**Summary of surface energy and minimum direct gap for films that contain titanium**

All values in the table are calculated. They cover the surface energy and minimum direct gap of 9 films that contain titanium and come from PBEsol runs in VASP 6.6.1.

| crystal | crystal structure | film | surface energy (J/m²) | minimum direct gap (eV) |
|---|---|---|---|---|
| Li2TiO3(010) | Immm | 3.9 Å | 0.555 | 3.48 |
| TiCdCu2S4(100) | I-42m | 5.4 Å | 0.731 | 1.52 |
| KLaTi2O6(100) | I-42m | 10.9 Å | 0.941 | 2.40 |
| HfTiSe4(010) | Pc | 12.9 Å | 0.965 | 0.65 |
| Sr2ZrTiO6(100) | I4/m | 5.6 Å | 1.001 | 3.61 |
| BaSrHfTiO6(100) | I-4 | 5.7 Å | 1.006 | 3.62 |
| Sr2TiO4(100) | I4/mmm | 5.8 Å | 1.139 | 2.22 |
| TiO2(001) | Pbcn | 12.2 Å | 1.233 | 2.44 |
| TiPtGe(110) | half-Heusler | 12.5 Å | 2.150 | 0.17 |

At the top end, BaSrHfTiO6(100) reaches a minimum direct gap of 3.62 eV, and at the bottom end TiPtGe(110) has 0.17 eV. Across these crystals, the surface energy shows no clear trend with the minimum direct gap. Splitting the table, the 6 crystals that contain oxygen give a mean minimum direct gap of 2.96 eV, the remainder 0.78 eV.